For 17 crystals that contain oxygen, the table gives the density and volume per atom as calculated with MACE-MPA-0 using MACE. Unlike the other columns, the mean atomic mass follows directly from the formula.

```
crystal,structure,mean atomic mass (u),density (g/cm³),volume per atom (Å³)
CdCoPt2O4,P2/m,78.2,10.4,12.4
LuPb2AsO6,P4/mmm,76.0,9.1,13.8
NaLu2CuO4,I-4m2,62.6,8.1,12.9
BiSbSeO2,Cmmm,88.3,8.0,18.2
LuHO2,Pmn2_1,52.0,8.0,10.8
Sr3Ir2O7,I4/mmm,63.3,7.7,13.7
NbBiO4,P2/c,61.0,7.4,13.6
La2ZnSnO6,P4/mmm,55.8,7.0,13.2
Ba4PdO6,R-3c,68.3,6.3,18.1
TiGe3O8,C2/m,32.8,5.5,9.9
BaSrTi2O6,Fm-3m,41.7,5.4,12.7
TiO,P-62m,31.9,5.1,10.3
MgZrO3,P4mm,32.7,3.6,14.9
CaMn2Si4O12,C2,23.9,3.4,11.7
CoP2O6,C2/c,24.1,3.3,12.0
AlGaO3,Pmn2_1,28.9,3.2,14.9
Li2MnSiO4,I-42m,20.1,3.1,10.9
```

The density ranges from 3.1 g/cm³ for Li2MnSiO4 to 10.4 g/cm³ for CdCoPt2O4. Where the mean atomic mass is higher, the density is usually higher as well.

Ba4PdO6 has a higher mean atomic mass than LuHO2 (68.3 u against 52.0 u). Its density, at 6.3 g/cm³, is nevertheless lower than the 8.0 g/cm³ of LuHO2. Ba4PdO6 has heavier atoms than LuHO2 and is still less dense. This follows from its larger volume per atom, 18.1 Å³ against 10.8 Å³, with density being mean atomic mass over volume per atom. A mean density of 8.4 g/cm³ holds for the 3 crystals that contain lutetium, and one of 5.7 g/cm³ for the others.

Calculations of this kind do not show whether all of these crystals can be made, and some exist only on paper.